# The gap between filled and empty levels and maximum atomic spin moment of point defects in crystals that contain oxygen

For 12 point defects in crystals that contain oxygen, the following table gives the gap between filled and empty levels and maximum atomic spin moment. All values were calculated with HSE03, using VASP 6.6.1. All structures had first been relaxed with r2SCAN, and the calculations were then done on them.

```
crystal,crystal structure,defect,gap between filled and empty levels (eV),max. spin moment of an atom (μB)
FeBO3,R-3c,"Mn-doped, cell of 40 atoms",1.372,4.24
CaV2O5,Pmmn,"In-doped, cell of 32 atoms",1.566,1.01
Mg3Ti2O7,Cmc2_1,25% V,2.542,0.97
LiHO,–,"H vacancy, sheet, cell of 23 atoms",3.278,0.73
BaSr2Ti3O9,P-3m1,"Ti vacancy (site 1 of 2), cell of 29 atoms",0.927,0.58
TiNbSbO6,P-1,8.33% N,1.720,0.57
MgZn2O3,P3m1,8.33% N,0.000,0.57
ZnCdO2,P3m1,"Zn vacancy (site 1 of 2), cell of 31 atoms",0.316,0.49
TiO2,I4_1/amd,"Au-doped, cell of 30 atoms",1.463,0.42
Mg2ZnO3,P2_1/m,"Zn vacancy, cell of 23 atoms",0.000,0.31
Na2MoO4,spinel,"Ta-doped, cell of 28 atoms",0.308,0.23
Sc2TaNbO8,P2,"Cd-doped, cell of 24 atoms",0.000,0.20
```

As a rule, though not always, the crystals whose gap between filled and empty levels is larger are also those whose maximum atomic spin moment is larger. The tendency has exceptions. One is the H vacancy in LiHO, which has a larger gap between filled and empty levels than Mn-doped FeBO3 (3.278 eV against 1.372 eV) but a maximum atomic spin moment of 0.73 μB, smaller than the 4.24 μB of Mn-doped FeBO3. If we separate the 3 crystals that contain zinc from the rest, we find a mean gap between filled and empty levels of 0.105 eV for them and of 1.464 eV for the others.